# Results for sheets that contain selenium: layer spacing and band gap

For 14 sheets that contain selenium, the layer spacing and band gap were computed with CP2K 2026.2 using optB88-vdW. The values are collected in the table below.

```
crystal                        form  layer spacing (Å)  band gap (eV)
PtSe2                      3 layers              5.342          0.184
Ge2SeS                     3 layers              5.517          1.247
PtSnSe4                    3 layers              5.825          0.513
HfSeS                      3 layers              6.067          0.675
NbSnSe4                    2 layers              6.105          0.000
TiSe2                      5 layers              6.158          0.000
HfSe2                      4 layers              6.235          0.630
W2SeS3                     3 layers              6.347          0.760
HfWSe4                     2 layers              6.564          0.000
ZrHfTe2Se2                 2 layers              6.655          0.000
WSe2                       3 layers              6.676          1.214
Al2SeS                     2 layers              8.062          1.736
BiSbTeSe2                  3 layers              9.897          0.502
Sb2Se3      turned 180°, Se over Se             10.621          0.454
```

Across these crystals, band gap and layer spacing appear to vary independently of one another. Similar as they are in layer spacing (6.655 Å for ZrHfTe2Se2, 6.676 Å for WSe2), these two crystals are far apart in band gap (0.000 eV and 1.214 eV). No crystal in the table exceeds Sb2Se3 in layer spacing (10.621 Å), and none falls below PtSe2 (5.342 Å).